**Table of mean nearest-neighbour distance, surface energy and density of states near the Fermi level for films with (001) faces**

The data set covers 12 films with (001) faces. For each crystal it gives mean nearest-neighbour distance, surface energy and density of states near the Fermi level, calculated with r2SCAN+SOC using the unnamed code.

```
crystal,crystal structure,film,mean nearest-neighbour distance (Å),surface energy (J/m²),DOS within 0.2 eV of the Fermi level (states/eV per atom)
ZrN(001),rock salt,18.2 Å,2.257,1.5,0.3
HfTi4N4(001),I4/m,6.3 Å,2.057,1.6,0.4
Pd(001),fcc,13.7 Å,2.753,1.7,2.0
Pt(001),fcc,7.9 Å,2.743,2.1,1.6
Nb2W(001),I4/mmm,9.7 Å,2.747,2.7,1.2
HfC(001),rock salt,7.0 Å,2.264,1.9,0.1
Hf2TiCN2(001),I4/mmm,20.6 Å,2.189,1.2,0.3
ThB12(001),Fm-3m,11.3 Å,1.785,3.6,0.3
Nb(001),bcc,4.9 Å,2.737,2.3,0.9
CaRu4Sn6(001),I-42m,14.7 Å,2.671,1.5,0.7
Cu3Sn(001),Pmmn,14.3 Å,2.592,0.9,0.3
InTe(001),rock salt,9.4 Å,3.091,0.2,0.4
```

The density of states near the Fermi level ranges from 0.1 states/eV per atom for HfC(001) to 2.0 states/eV per atom for Pd(001). A higher density of states near the Fermi level tends to go with a larger mean nearest-neighbour distance. HfTi4N4(001) and HfC(001) are one exception to this. The density of states near the Fermi level of HfTi4N4(001) is higher (0.4 states/eV per atom against 0.1 states/eV per atom). Its mean nearest-neighbour distance is smaller (2.057 Å against 2.264 Å).